Using PBEsol+U as implemented in the unnamed plane-wave code, the volumes per atom were calculated for 10 crystals that contain copper. The results are shown below. Keep in mind that the mean atomic mass needs no calculation of this kind, since the formula alone fixes it.

```json
[
  {"crystal": "MgCuO2", "structure": "P-6m2", "volume per atom (Å³)": 10.9, "mean atomic mass (u)": 30},
  {"crystal": "LiCuS", "structure": "half-Heusler", "volume per atom (Å³)": 14.0, "mean atomic mass (u)": 34},
  {"crystal": "CuScO2", "structure": "P6_3/mmc", "volume per atom (Å³)": 12.6, "mean atomic mass (u)": 35},
  {"crystal": "CuScO2", "structure": "R-3m", "volume per atom (Å³)": 12.6, "mean atomic mass (u)": 35},
  {"crystal": "Cu3N", "structure": "ReO3 type", "volume per atom (Å³)": 13.8, "mean atomic mass (u)": 51},
  {"crystal": "Cu2S", "structure": "Cmcm", "volume per atom (Å³)": 16.0, "mean atomic mass (u)": 53},
  {"crystal": "Na3CuI4", "structure": "R-3m", "volume per atom (Å³)": 29.7, "mean atomic mass (u)": 80},
  {"crystal": "AlCuTe2", "structure": "I-42d", "volume per atom (Å³)": 27.1, "mean atomic mass (u)": 86},
  {"crystal": "AlGaCu2Te4", "structure": "I-4", "volume per atom (Å³)": 27.0, "mean atomic mass (u)": 92},
  {"crystal": "GaCuTe2", "structure": "I-42d", "volume per atom (Å³)": 26.9, "mean atomic mass (u)": 97}
]
```

Looking down the volume per atom column, the largest value belongs to Na3CuI4 (29.7 Å³) and the smallest to MgCuO2 (10.9 Å³). Crystals with a larger volume per atom mostly have a higher mean atomic mass as well. Not every pair follows this. Although Na3CuI4 has a larger volume per atom than GaCuTe2 (29.7 Å³ against 26.9 Å³), its mean atomic mass is lower (80 u against 97 u).